Here we compare maximum zone-centre phonon frequency without LO shift, mean nearest-neighbour distance and density for 16 crystals that contain copper. The values come from calculations with PET-MAD-S 1.6+D3(BJ), run in UPET.

| crystal | structure | max. phonon at Γ, no LO shift (cm⁻¹) | mean nearest-neighbour distance (Å) | density (g/cm³) |
|---|---|---|---|---|
| YCuTe2 | P3m1 | 191.54 | 2.69 | 6.145 |
| CuI | P4/nmm | 162.32 | 2.64 | 6.111 |
| CuBiSbCl | P3m1 | 198.56 | 2.55 | 6.105 |
| Cu2AgPSe4 | I-42m | 364.08 | 2.34 | 5.659 |
| Cu2WSe2S2 | Cmm2 | 438.58 | 2.28 | 5.581 |
| Li2CuSb | F-43m | 368.20 | 2.69 | 5.527 |
| CuAgF4 | P2_1/c | 608.53 | 1.86 | 5.473 |
| Cu2HgSiS4 | I-42m | 496.77 | 2.23 | 5.329 |
| AlCuTe2 | P3m1 | 380.49 | 2.56 | 5.302 |
| In2Cu2SeS3 | C2 | 316.79 | 2.35 | 5.106 |
| CuAgBrCl | P3m1 | 247.67 | 2.40 | 5.005 |
| Ga2Cu2SeS3 | C2 | 346.36 | 2.29 | 4.812 |
| ZnCu2SiSeS3 | Cm | 477.21 | 2.22 | 4.481 |
| Al2Cu2SeS3 | C2 | 435.18 | 2.28 | 3.937 |
| CsNa2CuTe2 | P4mm | 224.34 | 2.88 | 3.875 |
| CuC2N3 | Cmcm | 2334.11 | 1.29 | 2.724 |

Crystals with a higher maximum zone-centre phonon frequency without LO shift mostly have a smaller mean nearest-neighbour distance. The trend is not strict. Not every crystal fits. Li2CuSb has a higher maximum zone-centre phonon frequency without LO shift than CuAgBrCl (368.20 cm⁻¹ against 247.67 cm⁻¹), but a larger mean nearest-neighbour distance (2.69 Å against 2.40 Å). Compare the two ends. CsNa2CuTe2 shows the largest mean nearest-neighbour distance, 2.88 Å. CuC2N3 shows the smallest mean nearest-neighbour distance, 1.29 Å.